**Crystals of space group I-4m2: Debye temperature, density and elastic constant C12**

Below are 11 crystals of space group I-4m2. For each one the Debye temperature, density and elastic constant C12 were calculated with PET-MAD-S 1.6, using UPET.

```
crystal     elastic Debye temperature (K)  density (g/cm³)  C12 (GPa)
In2CuPS2                           280.92             4.75       34.1
TiMoN                              571.38             7.30      138.5
Al3AsP2                            475.49             2.83       26.0
NbWO4                              473.64             8.31      102.1
AlGa2As2P                          367.54             4.37       23.1
LaGa3Au                            234.75             8.97       42.1
Zr2Hf2CN2                          510.73             9.89       72.1
LaGa3Ag                            271.85             7.47       43.3
In5SbAs2P2                         237.36             5.29       27.8
Ga2InSb3                           225.94             5.55       17.7
ZnCd2Se3                           212.10             5.47       27.5
```

- TiMoN has the highest elastic constant C12 in the table, 138.5 GPa. The lowest elastic constant C12 belongs to Ga2InSb3, with 17.7 GPa.
- As a rule, the elastic constant C12 is higher in the crystals whose density is higher. The rule is not strict.
- Not every pair follows the trend. Take LaGa3Au and TiMoN, with a density of 8.97 g/cm³ and 7.30 g/cm³. The elastic constant C12 values are 42.1 GPa and 138.5 GPa. So the elastic constant C12 of LaGa3Au is lower, against the trend.